Results for point defects in crystals that contain sulfur: gap between filled and empty levels and maximum shift of a host atom

Below are 15 point defects in crystals that contain sulfur with their gap between filled and empty levels and maximum shift of a host atom. All values were calculated with r2SCAN+D3(BJ) in the unnamed code.

| crystal | crystal structure | defect | gap between filled and empty levels (eV) | max. shift of a host atom (Å) |
|---|---|---|---|---|
| LuHS | P4/nmm | H interstitial, cell of 25 atoms | 0.0 | 0.120 |
| GaIn3Se3S | P3m1 | Se-on-S antisite, cell of 32 atoms | 0.9 | 0.039 |
| WMo3S8 | Imm2 | S vacancy (site 3 of 4), cell of 23 atoms | 0.3 | 0.040 |
| Hf2PtS6 | P-3m1 | Pt vacancy, cell of 35 atoms | 0.5 | 0.872 |
| HfSn3S8 | Cm | Sn interstitial, cell of 25 atoms | 0.0 | 0.446 |
| PtSnSe2S2 | P3m1 | O interstitial, cell of 25 atoms | 0.6 | 0.456 |
| Mo4TeSe4S3 | Pm | Se vacancy (site 1 of 4), cell of 23 atoms | 0.1 | 0.101 |
| WMoSe2S2 | Pm | Mo vacancy (site 2 of 2), cell of 23 atoms | 0.1 | 0.471 |
| SbAsS3 | C2/m | S-on-As antisite, cell of 30 atoms | 0.0 | 0.788 |
| RbInS2 | I4/mcm | In interstitial, cell of 33 atoms | 0.0 | 1.378 |
| TiSnS4 | P-3m1 | Ti vacancy, cell of 23 atoms | 1.3 | 0.803 |
| Hf2SeS3 | P3m1 | S interstitial, cell of 25 atoms | 1.0 | 1.038 |
| ZrHfSn4Se4S8 | Cm | Sn interstitial, cell of 37 atoms | 0.0 | 0.344 |
| Zn2SeS | P3m1 | Zn interstitial, cell of 37 atoms | 0.8 | 0.137 |
| ZrTiS4 | P-3m1 | S interstitial, cell of 25 atoms | 0.0 | 0.271 |

The gap between filled and empty levels and the maximum shift of a host atom seem to vary quite independently of each other in these crystals. The 3 crystals that contain molybdenum have a mean maximum shift of a host atom of 0.204 Å, compared with 0.558 Å for the rest.